Crystals of space group P2_1/m that contain oxygen: net spin moment per atom and formation energy

For 12 crystals of space group P2_1/m that contain oxygen, we calculated the net spin moment per atom and formation energy with PBE+U as implemented in VASP.

| crystal | net moment per atom (μB) | formation energy (eV/atom) |
|---|---|---|
| Ca2TaCoO6 | 0.000 | -2.927 |
| V2FePb2O8 | 0.000 | -2.036 |
| V2MnCrO6 | 1.100 | -2.275 |
| V3TlO8 | 0.000 | -2.199 |
| V2FeAuO8 | 0.000 | -1.672 |
| RbV3O8 | 0.000 | -2.372 |
| SrV3O8 | 0.083 | -2.605 |
| Ca2CrP2O9 | 0.143 | -2.949 |
| TlNiO2F2 | 0.167 | -1.432 |
| VFeP2O8 | 0.250 | -2.505 |
| Cs2MnTl2O4 | 0.333 | -1.418 |
| MnCuP2O8 | 0.313 | -2.164 |

No consistent trend connects the formation energy with the net spin moment per atom in this table. The 3 crystals that contain manganese have a mean net spin moment per atom of 0.582 μB, compared with 0.071 μB for the others.